This table gives volume per atom and Debye temperature for 10 crystals of space group R-3m. The values are not measured. They were calculated with GFN1-xTB, using tblite.

| crystal | volume per atom (Å³) | elastic Debye temperature (K) |
|---|---|---|
| GaAs | 25.4 | 262.3 |
| SiGe | 23.0 | 383.0 |
| Nb4Se3 | 18.7 | 204.1 |
| BP | 12.1 | 945.6 |
| HfTi6C7 | 10.1 | 709.1 |
| ZrSi5N8 | 9.5 | 915.5 |
| Ti4VC5 | 9.4 | 782.8 |
| HfSi5N8 | 9.4 | 829.5 |
| TiSi5N8 | 8.9 | 1011.3 |
| SiC4 | 7.7 | 1434.8 |

The Debye temperature and the volume per atom tend to move in opposite directions: a higher Debye temperature usually goes with a smaller volume per atom. BP and Ti4VC5 do not follow this tendency. BP has the higher Debye temperature (945.6 K against 782.8 K), but its volume per atom is larger (12.1 Å³ against 9.4 Å³). Among these crystals, the volume per atom ranges from 7.7 Å³ for SiC4 to 25.4 Å³ for GaAs.